This table gives calculated minimum optical phonon frequency, lattice parameter a and maximum zone-centre phonon frequency without LO shift for 15 crystals of the Cu3Au type. The method is r2SCAN, and the program is the unnamed code.

```
crystal	min. optical phonon at Γ (cm⁻¹)	a (Å)	max. phonon at Γ, no LO shift (cm⁻¹)
Ti3Sn	161.40	4.1534	249.3
CoNi3	214.75	3.4926	292.4
PdRu3	130.49	3.8077	211.2
CaSn3	-35.47	4.7380	181.0
TiGa3	146.48	3.9506	249.4
Zr3Ag	101.95	4.3986	188.9
CrPt3	119.15	3.8963	210.1
LiIn3	61.51	4.5112	216.9
LuGa3	95.59	4.1651	186.3
SrSn3	-65.61	4.8441	148.5
PtRu3	127.96	3.8172	186.8
AlMo3	153.66	3.9518	340.3
GaNi3	183.52	3.5391	289.1
ThPb3	67.67	4.8949	102.6
PaIr3	127.26	4.0632	166.4
```

Of all entries, ThPb3 shows the largest lattice parameter a and CoNi3 the smallest lattice parameter a. The minimum optical phonon frequency and the lattice parameter a tend to move in opposite directions: a higher minimum optical phonon frequency usually comes with a smaller lattice parameter a.

The tendency does not hold for Ti3Sn and CrPt3. The minimum optical phonon frequency of Ti3Sn is higher (161.40 cm⁻¹ against 119.15 cm⁻¹), but its lattice parameter a is larger (4.1534 Å against 3.8963 Å). Averaged over the 3 crystals that contain tin, the lattice parameter a is 4.5785 Å. For the remaining crystals it is 4.0407 Å.

In the phonon table, a negative frequency stands for an imaginary one. An imaginary frequency means the structure is not stable in this form.